Computed defect formation energy, density of states near the Fermi level, maximum shift of a host atom and outward shift of the neighbours of point defects in crystals that contain tantalum

This table lists the defect formation energy, density of states near the Fermi level, maximum shift of a host atom and outward shift of the neighbours of 8 point defects in crystals that contain tantalum. All values were calculated with PBE+D3(BJ) in VASP 6.6.1.

| crystal | crystal structure | defect | defect formation energy (eV) | DOS within 0.4 eV of the Fermi level (states/eV per atom) | max. shift of a host atom (Å) | mean outward shift of neighbours (Å) |
|---|---|---|---|---|---|---|
| TaPt3Se7S | P3m1 | S-on-Se antisite (site 5 of 7), cell of 36 atoms | −0.584 | 0.307 | 0.311 | −0.3 |
| Ta2W2SeS7 | P3m1 | Se-on-S antisite (site 7 of 7), cell of 36 atoms | 0.612 | 0.325 | 0.049 | 0.0 |
| Hf2TaSeS5 | P3m1 | Ta-on-Hf antisite (site 2 of 2), cell of 36 atoms | 1.822 | 0.307 | 0.050 | 0.0 |
| TaWTeS3 | P3m1 | Te vacancy, cell of 23 atoms | 2.222 | 0.414 | 0.110 | −0.1 |
| TaSnSe2S2 | P3m1 | Sn vacancy, cell of 23 atoms | 2.658 | 0.329 | 1.053 | −0.1 |
| TaTe2 | C2/m | Te vacancy (site 1 of 3), cell of 26 atoms | 2.793 | 0.431 | 0.151 | 0.0 |
| TaMoSe4 | P-6m2 | Se vacancy (next to 3 Mo), −0.75% biaxial strain in the (0001) plane, cell of 23 atoms | 3.349 | 0.468 | 0.041 | 0.0 |
| TaMoS4 | P-6m2 | S vacancy (next to 3 Mo), cell of 23 atoms | 3.555 | 0.438 | 0.058 | 0.0 |

The highest defect formation energy belongs to the S vacancy in TaMoS4 (3.555 eV). The lowest defect formation energy belongs to the S-on-Se antisite in TaPt3Se7S (−0.584 eV). Crystals with a higher density of states near the Fermi level tend to have a higher defect formation energy as well.

Compare the Se-on-S antisite in Ta2W2SeS7 with the Ta-on-Hf antisite in Hf2TaSeS5. The density of states near the Fermi level is 0.325 states/eV per atom for the Se-on-S antisite in Ta2W2SeS7 and 0.307 states/eV per atom for the Ta-on-Hf antisite in Hf2TaSeS5. By the tendency, you would expect the opposite of what we find: the defect formation energy of the Se-on-S antisite in Ta2W2SeS7 is lower, 0.612 eV against 1.822 eV. Among the crystals that contain selenium, 5 in all, the mean defect formation energy is 1.571 eV. Among the others it is 2.857 eV.